**Exercise: minimum direct gap and surface energy of films with (11-20) faces**

We consider 10 films with (11-20) faces. For each of them, minimum direct gap and surface energy were calculated with PBEsol, using the unnamed plane-wave code.

```
crystal	crystal structure	film	minimum direct gap (eV)	surface energy (J/m²)
AlBiO3(11-20)	R3c	8.0 Å	2.3	1.3
Zn4Se3S(11-20)	R3m	5.9 Å	2.1	0.5
MgZnHgTe3(11-20)	P3m1	4.5 Å	2.1	0.2
LiSbO3(11-20)	R-3	5.2 Å	2.0	1.0
Al2GaAs2P(11-20)	P3m1	4.0 Å	2.0	0.7
HgCdTe2(11-20)	P3m1	4.6 Å	1.9	0.2
SrZn2Sb2(11-20)	P-3m1	4.5 Å	1.5	0.5
Ga4BSb2As3(11-20)	R3m	8.0 Å	0.7	0.6
In2O3(11-20)	R-3c	8.3 Å	0.7	1.4
Al2TeC(11-20)	R3m	10.8 Å	0.6	0.5
```

Plotting the minimum direct gap against the surface energy would give a scattered picture. In this table the two show no clear connection. Look at the column for the minimum direct gap. Its largest entry, 2.3 eV, is that of AlBiO3(11-20). Its smallest entry, 0.6 eV, is that of Al2TeC(11-20).